### Results for crystals that contain cobalt: Fermi velocity, density of states near the Fermi level and net spin moment per atom

Listed are 8 crystals that contain cobalt with their Fermi velocity, density of states near the Fermi level and net spin moment per atom, as calculated in VASP with TPSS. Before these calculations, the structures had been relaxed with PBE.

```
crystal            mean Fermi velocity (×10⁵ m/s)  DOS within 0.2 eV of the Fermi level (states/eV per atom)  net moment per atom (μB)
AlCoRuSn (P4mm)                               5.2                                                       0.30                       0.1
CoAg3 (R-3m)                                  5.0                                                       0.59                       0.5
Co2RuSi (Heusler)                             3.5                                                       0.83                       1.0
CoPd2Pt (Cm)                                  3.1                                                       1.06                       0.7
Co3Ir (Cmmm)                                  3.0                                                       1.28                       1.4
FeCoPd (P3m1)                                 2.6                                                       1.11                       1.6
VCo2Si (Heusler)                              2.2                                                       0.71                       0.7
CrCo2Si (Heusler)                             2.2                                                       0.51                       1.0
```

Of the crystals listed, FeCoPd had the largest net spin moment per atom, 1.6 μB, and AlCoRuSn the smallest net spin moment per atom, 0.1 μB. Where the density of states near the Fermi level was higher, the net spin moment per atom was mostly larger too. CoPd2Pt and CrCo2Si did not fit the tendency. CoPd2Pt had the higher density of states near the Fermi level, 1.06 states/eV per atom against 0.51 states/eV per atom, and still the smaller net spin moment per atom, 0.7 μB against 1.0 μB.